Calculated values of band gaps are given for 9 crystals of space group I-42m. The calculations used WC in FLEUR MaX-R8.1. Structures come from an earlier relaxation with PBE. Mean atomic masses are taken from the formulae, not from the calculations.

```
crystal,mean atomic mass (u),band gap (eV)
La4MnFeRu2Si4,81.74,0.000
HfAg4S4,82.02,0.919
LaLuAl2O6,46.38,3.834
InAgSi2O6,37.49,0.180
ZrHf3O8,62.89,4.388
Hf3NbO8,63.03,0.000
Tl2CdSnTe4,143.78,0.361
HfAu4S4,121.62,0.000
FeCu2SnS4,53.74,0.000
```

Of the entries, 4 contain oxygen. Their mean band gap is 2.100 eV, compared with 0.256 eV for the others. The mean atomic mass does not follow the band gap in any clear way here.